# A look at mean nearest-neighbour distance and density across crystals of space group Cmmm

Below you'll find the mean nearest-neighbour distance and density of 19 crystals of space group Cmmm. Everything was calculated in UPET at the PET-OMat-S level. The mean atomic mass is fixed by the formula alone and isn't an output of the calculations.

```
crystal	mean atomic mass (u)	mean nearest-neighbour distance (Å)	density (g/cm³)
IrW	188.0	2.6985	20.305
Ag3Rh	106.6	2.8016	10.611
BaSrPd4As4	95.0	2.7483	7.495
Ni3Pt	92.8	2.5732	12.644
Cu3Ag	74.6	2.6545	9.247
Ir2RuWO8	66.4	1.9830	9.882
TiCo2Mo	65.4	2.6103	8.388
Al3RhRu2	64.3	2.5881	7.897
Al4NiRhRu2	59.0	2.5526	7.395
Fe7Co	56.2	2.4526	8.169
CaSnS2	55.7	2.8929	3.804
MnPbO4	54.4	1.9813	7.386
Ba4CaZr5O15	51.4	2.2696	5.701
CoPd3Si8	50.2	2.3937	5.458
NbVSi2	50.0	2.4998	5.695
CrSnS4	49.8	2.3936	3.983
CdCoF4	41.2	2.0920	4.882
HfV3O8	38.3	1.9437	5.833
CoNiF4	32.3	2.0347	4.539
```

There's a general trend here: the higher the mean atomic mass, the larger the mean nearest-neighbour distance, more or less. Ni3Pt and CaSnS2 don't follow the trend. The mean atomic mass of Ni3Pt is 92.8 u, that of CaSnS2 55.7 u, yet Ni3Pt has the smaller mean nearest-neighbour distance: 2.5732 Å against 2.8929 Å. One caveat: whether all of these crystals can be made is not something this kind of calculation shows, and some exist only on paper.